Sheets that contain gallium: layer spacing, mean nearest-neighbour distance and interlayer binding energy

Below are layer spacing, mean nearest-neighbour distance and interlayer binding energy for 8 sheets that contain gallium, as obtained from calculations with PET-MAD-S 1.6+D3(BJ) in UPET 0.3.1.

```
crystal                            form  layer spacing (Å)  mean nearest-neighbour distance (Å)  binding energy of the two layers (J/m²)
GaInSeS             parallel, S over Se             8.7401                                 2.49                                   0.1661
GaS               turned 180°, S over S             8.3211                                 2.33                                   0.1709
GaInTe2         turned 180°, Te over Ga             8.6971                                 2.68                                   0.2687
Ga2TeSe   turned 180°, Se over a hollow             8.1987                                 2.50                                   0.2846
GaSe      turned 180°, Se over a hollow             7.9786                                 2.45                                   0.2917
GaInSe2         turned 180°, Se over Ga             8.2508                                 2.56                                   0.2943
GaInS2           turned 180°, S over Ga             7.9724                                 2.43                                   0.3062
GaSbSe2S           parallel, Se over Se             9.1370                                 2.62                                   0.3849
```

Within this set, layer spacing does not follow interlayer binding energy in any clear way. The highest interlayer binding energy in the table belongs to GaSbSe2S (0.3849 J/m²), the lowest to GaInSeS (0.1661 J/m²).